**Computed work function and density of states near the Fermi level for films with (001) faces**

Here are 11 films with (001) faces, each with its work function and density of states near the Fermi level. The numbers come from calculations with BLYP, run in SIESTA 5.4.2. The atomic positions and cells come from an earlier relaxation with PBEsol.

```
crystal,crystal structure,film,work function (eV),DOS within 0.2 eV of the Fermi level (states/eV per atom)
HfN(001),rock salt,9.0 Å,1.506,0.4
BaPtAs(001),P2_13,6.7 Å,2.713,0.3
ZrSi(001),Pnma,10.6 Å,3.169,0.7
MgAl2Cu(001),Cmcm,3.5 Å,3.427,0.8
TiSi(001),Pnma,9.9 Å,3.442,0.9
Al4Ni3(001),C2/m,4.5 Å,3.718,0.6
Li2Pt3B(001),P4_332,8.4 Å,3.974,0.3
MnTe2(001),Pa-3,6.3 Å,4.040,0.5
Al6Ni5Pd(001),C2/m,12.3 Å,4.092,0.5
PtSi(001),Pnma,11.8 Å,4.281,0.3
AlW2(001),Fmmm,6.5 Å,4.852,1.2
```

Among the crystals, 3 contain platinum. Their mean density of states near the Fermi level is 0.3 states/eV per atom, compared with 0.7 states/eV per atom for the others. There is no clear link between the work function and the density of states near the Fermi level in these crystals.